Using GPAW 26.7.0 at the GLLB-SC level, I obtained the band gaps of 11 crystals of three elements, as listed below. Before these calculations, I relaxed the crystal structures with r2SCAN. Unlike the other columns, the mean atomic mass comes from the formula and not from any calculation.

```
crystal,structure,band gap (eV),mean atomic mass (u)
AlPO4,C222_1,10.04,20
BaCN2,R-3m,6.18,44
LiNbO3,R3c,6.08,30
CsGaO2,Fd-3m,5.92,59
Ge2N2O,Cmc2_1,4.79,38
ZrTiO4,Pmmm,3.89,34
CsGeCl3,R3m,3.23,62
Zn4SeS3,Cm,3.09,55
GeSnN2,Ima2,1.42,55
Cd2TeS,Pmn2_1,1.03,96
Ge2SnSe3,Cm,0.62,83
```

The band gap ranges from 0.62 eV for Ge2SnSe3 up to 10.04 eV for AlPO4. The mean atomic mass and the band gap tend to move in opposite directions: where the mean atomic mass is higher, the band gap is mostly smaller.

Not every pair follows this. For BaCN2 the mean atomic mass is 44 u and for ZrTiO4 it is 34 u, so BaCN2 has the higher mean atomic mass, yet the band gap of BaCN2, 6.18 eV, is larger than that of ZrTiO4, 3.89 eV. The 5 crystals that contain oxygen have a mean band gap of 6.14 eV. For the others the mean is 2.59 eV.